The mean nearest-neighbour distance, surface energy and band gap of films that contain sodium

Calculations with PBE in GPAW gave the mean nearest-neighbour distance, surface energy and band gap of 13 films that contain sodium. These values are collected in the table.

| crystal | crystal structure | film | mean nearest-neighbour distance (Å) | surface energy (J/m²) | band gap (eV) |
|---|---|---|---|---|---|
| NaScPd2(110) | P4/mmm | 4.6 Å | 2.74 | 0.801 | 0.00 |
| Na3Ag2Cl5(100) | C2/m | 17.2 Å | 2.69 | 0.373 | 2.36 |
| Na4PdPtAs4(100) | C2/m | 13.6 Å | 2.72 | 0.246 | 0.00 |
| NaLaGa8(010) | C2/m | 4.4 Å | 2.75 | 0.664 | 0.00 |
| NaVO3(001) | C2/c | 5.6 Å | 1.82 | 0.324 | 3.13 |
| NaCoO2(11-20) | P6_3/mmc | 4.4 Å | 1.95 | 1.419 | 0.00 |
| KNaSe(001) | Pnma | 8.8 Å | 2.97 | 0.296 | 1.77 |
| NaCdAu2Ge2(100) | Imm2 | 6.4 Å | 2.69 | 0.534 | 0.00 |
| NaS2(110) | I-42d | 3.4 Å | 2.32 | 0.202 | 2.31 |
| NaS(10-10) | P-62m | 11.1 Å | 2.47 | 0.427 | 0.27 |
| NaGaSe2(101) | I4/mcm | 7.4 Å | 2.53 | 0.403 | 1.94 |
| Na3I2Cl(11-20) | P-3m1 | 8.8 Å | 2.92 | 0.176 | 3.40 |
| NaF(001) | rock salt | 7.0 Å | 2.34 | 0.265 | 5.58 |

In most pairs of crystals, the one with the larger band gap has the lower surface energy. Check NaGaSe2(101) and Na4PdPtAs4(100) for yourself. NaGaSe2(101) has the larger band gap (1.94 eV, against 0.00 eV for Na4PdPtAs4(100)), yet its surface energy (0.403 J/m²) is higher than that of Na4PdPtAs4(100) (0.246 J/m²).